# Results for crystals that contain copper: longitudinal speed of sound and density

The table lists the longitudinal speed of sound and density of 9 crystals that contain copper, calculated with EAM in LAMMPS 22 Jul 2025.

| crystal | longitudinal speed of sound (km/s) | density (g/cm³) |
|---|---|---|
| Al3Cu5 (P-6m2) | 4.61 | 5.7 |
| Al2CuAg2 (R3m) | 4.65 | 6.9 |
| Co5Cu (Cm) | 5.47 | 8.8 |
| Al2Cu4Pt (R3m) | 3.96 | 8.9 |
| CoCu2Ag (P-6m2) | 4.21 | 9.2 |
| CuAg (Pmmn) | 3.95 | 9.5 |
| Co2Cu2Pt (R3m) | 4.25 | 12.1 |
| CuAgPt (P3m1) | 3.90 | 14.1 |
| NiCuPt (P3m1) | 4.03 | 14.3 |

A higher density generally went together with a lower longitudinal speed of sound. One exception was Co2Cu2Pt: its density was higher than that of Al2Cu4Pt (12.1 g/cm³ against 8.9 g/cm³), yet its longitudinal speed of sound was higher (4.25 km/s against 3.96 km/s). Of all entries, the longitudinal speed of sound of Co5Cu was highest (5.47 km/s), and that of CuAgPt was lowest (3.90 km/s).